In this table, 12 crystals that contain niobium appear with their mean nearest-neighbour distance and formation energy. None of the numbers were measured. All were calculated with PBEsol in VASP.

\begin{tabular}{lrrr}
\hline
crystal & structure & mean nearest-neighbour distance (Å) & formation energy (eV/atom) \\
\hline
Ta3Nb2 & I4/mmm & 2.8345 & -0.0034 \\
NbAl2 & I4/mmm & 2.7340 & -0.1245 \\
TaNb2Co8Mo & R3m & 2.4317 & -0.1691 \\
Nb3Al & Pm-3n & 2.6457 & -0.1882 \\
Nb3Al7Ru2 & Fmmm & 2.7188 & -0.2448 \\
NbMo3N4 & Cmmm & 2.1297 & -0.5132 \\
ZrNbC2 & P4/nmm & 2.2306 & -0.7754 \\
Hf4Ta2NbC7 & C2/m & 2.2474 & -0.9114 \\
GdNbSe4 & C2/c & 2.5765 & -1.1138 \\
Zr3Nb3CN5 & Cm & 2.1951 & -1.4506 \\
Nb2WMoO8 & Pmmm & 1.9903 & -2.2996 \\
Ba4TaNbRu2O12 & I4/mmm & 2.1463 & -2.5573 \\
\hline
\end{tabular}

As a tendency, formation energy and mean nearest-neighbour distance rise together. Entries with a higher formation energy generally show a larger mean nearest-neighbour distance. Against this tendency, NbMo3N4 has a higher formation energy than GdNbSe4 (-0.5132 eV/atom against -1.1138 eV/atom) but a smaller mean nearest-neighbour distance (2.1297 Å against 2.5765 Å). With a formation energy of -0.1691 eV/atom against -0.2448 eV/atom for Nb3Al7Ru2, TaNb2Co8Mo has the higher formation energy of the two. Here too the tendency fails, since the mean nearest-neighbour distance of TaNb2Co8Mo (2.4317 Å) is smaller than that of Nb3Al7Ru2 (2.7188 Å). The largest mean nearest-neighbour distance in the table belongs to Ta3Nb2, at 2.8345 Å, and the smallest to Nb2WMoO8, at 1.9903 Å.